### Calculated minimum direct gaps of crystals of space group P31m

The following table gives calculated minimum direct gaps for 7 crystals of space group P31m. The calculations used optB88-vdW as implemented in SIESTA 5.4.2. A relaxation with PBE preceded these calculations and supplied the crystal structures. Unlike the other columns, the mean atomic mass derives from the formula rather than from the calculations.

| crystal | mean atomic mass (u) | minimum direct gap (eV) |
|---|---|---|
| Al5GaAs6 | 54.51 | 1.5 |
| AlGa5N6 | 38.30 | 2.2 |
| AlB5N6 | 13.76 | 5.4 |
| Al5GaN6 | 24.06 | 3.8 |
| Al5GaSb6 | 77.93 | 0.8 |
| Al5GaP6 | 32.54 | 2.2 |
| AlIn5N6 | 57.09 | 0.3 |

As the mean atomic mass increases, the minimum direct gap tends to decrease. Al5GaSb6 has a higher mean atomic mass than AlIn5N6 (77.93 u against 57.09 u), yet its minimum direct gap is larger, at 0.8 eV against 0.3 eV. The minimum direct gap decreases steadily down the group in the series Al5GaN6 3.8 eV, Al5GaP6 2.2 eV, Al5GaAs6 1.5 eV, Al5GaSb6 0.8 eV. The minimum direct gap ranges from 0.3 eV for AlIn5N6 to 5.4 eV for AlB5N6.